# Table of elastic constant C11, elastic constant C33 and Young's modulus for crystals of three elements

For 9 crystals of three elements we calculated the elastic constant C11, elastic constant C33 and Young's modulus with PBEsol in VASP, and the results are gathered in the table below.

| crystal | C11 (GPa) | C33 (GPa) | Young's modulus (GPa) |
|---|---|---|---|
| ZrHfO4 (R-3m) | 411.1 | 357.8 | 304 |
| Mn2FeNi (P4/mmm) | 251.4 | 227.3 | 217 |
| Hf2CN4 (P-3m1) | 239.2 | 345.2 | 94 |
| ZrTiS2 (P4mm) | 202.6 | 169.6 | 147 |
| NaBeBi (P6_3/mmc) | 110.0 | 32.9 | 54 |
| AgAu3O2 (R-3m) | 99.8 | 89.6 | 29 |
| LiMgSb (P4/nmm) | 80.5 | 72.0 | 66 |
| KHgSb (P6_3/mmc) | 78.9 | 20.3 | 37 |
| LiMgBi (P4/nmm) | 63.7 | 58.0 | 52 |

Of all the crystals in the table, ZrHfO4 has the highest elastic constant C11 at 411.1 GPa, while LiMgBi has the lowest at 63.7 GPa. On the whole, the elastic constant C33 follows the elastic constant C11: where the elastic constant C11 is higher, the elastic constant C33 tends to be higher too. NaBeBi and LiMgSb break the pattern: NaBeBi has the higher elastic constant C11 of the two (110.0 GPa versus 80.5 GPa), and still its elastic constant C33 (32.9 GPa) is lower than that of LiMgSb (72.0 GPa).